## Table of refractive index at 589 nm with excitons and exciton binding energy for crystals of three elements

For 14 crystals of three elements, the refractive index at 589 nm with excitons and exciton binding energy given here come from HSE06+BSE calculations run in VASP 6.6.1. The geometries were relaxed with r2SCAN prior to these calculations. The mean atomic mass needs no calculation of the crystal and is derived from the formula alone.

```
crystal   structure  refractive index at 589 nm, with excitons  mean atomic mass (u)  binding energy of the lowest direct exciton (eV)
NaIO3          P6_3                                      1.864                  39.6                                               2.1
SrMgC4         Cmmm                                      1.999                  26.7                                               0.6
Zr3HfO8          P1                                      2.321                  48.3                                               0.5
ZrGeO4       I4_1/a                                      2.190                  38.0                                               0.5
AlPS4           I-4                                      2.401                  31.0                                               0.6
Ba3As2O8       R-3m                                      1.908                  53.1                                               1.1
ScTaO4         C2/c                                      2.319                  48.3                                               0.5
ScTaO4         P2/c                                      2.282                  48.3                                               0.7
SrHF         P4/nmm                                      1.800                  35.9                                               1.0
CaMgC4         Cmmm                                      2.047                  18.7                                               0.6
LiAlO2     P4_12_12                                      1.726                  16.5                                               0.9
Ca2Cl3F      Pmn2_1                                      1.839                  34.3                                               1.0
KIO3           P6_3                                      1.682                  42.8                                               3.2
KNbO3           R3m                                      2.332                  36.0                                               0.6
```

A higher refractive index at 589 nm with excitons generally goes with a smaller exciton binding energy across these crystals. Compare AlPS4 with ZrGeO4: the refractive index at 589 nm with excitons is 2.401 against 2.190, while the exciton binding energy is 0.6 eV against 0.5 eV, so the exciton binding energy of AlPS4 is larger despite its higher refractive index at 589 nm with excitons. Another counterexample comes from NaIO3, whose refractive index at 589 nm with excitons (1.864) is higher than that of LiAlO2 (1.726). Its exciton binding energy, however, is larger, at 2.1 eV versus 0.9 eV for LiAlO2. NaIO3 and Ca2Cl3F have nearly the same refractive index at 589 nm with excitons (1.864 and 1.839) but clearly different exciton binding energies (2.1 eV and 1.0 eV). The refractive index at 589 nm with excitons ranges from 1.682 for KIO3 to 2.401 for AlPS4.